**Calculated effective hole mass and mean nearest-neighbour distance for crystals of space group Cm**

Below are effective hole mass and mean nearest-neighbour distance of 11 crystals of space group Cm. We calculated them with VASP 6.6.1 at the PBE level.

| crystal | hole mass (mₑ) | mean nearest-neighbour distance (Å) |
|---|---|---|
| Al4Ga2InAs6P | 0.175 | 2.468 |
| Al2GaSbAs2 | 0.135 | 2.517 |
| Si7SnC8 | 0.684 | 1.903 |
| Al5InP6 | 0.409 | 2.392 |
| Sc4Al2InN7 | 0.517 | 2.160 |
| ScAlN2 | 3.177 | 1.950 |
| Al6AsPN4 | 0.980 | 1.994 |
| MgBeCd2Te4 | 0.257 | 2.653 |
| Cd3HgS4 | 0.242 | 2.572 |
| Al3GaIn2P3N3 | 0.443 | 2.086 |
| WMoPb4O10 | 2.415 | 1.998 |

The mean nearest-neighbour distance and the effective hole mass tend to move in opposite directions. The tendency does not hold for MgBeCd2Te4 compared with Al4Ga2InAs6P. MgBeCd2Te4 has the larger mean nearest-neighbour distance, 2.653 Å against 2.468 Å. Its effective hole mass of 0.257 mₑ is still larger than the 0.175 mₑ of Al4Ga2InAs6P. The largest effective hole mass in the table belongs to ScAlN2, at 3.177 mₑ. The smallest belongs to Al2GaSbAs2, at 0.135 mₑ.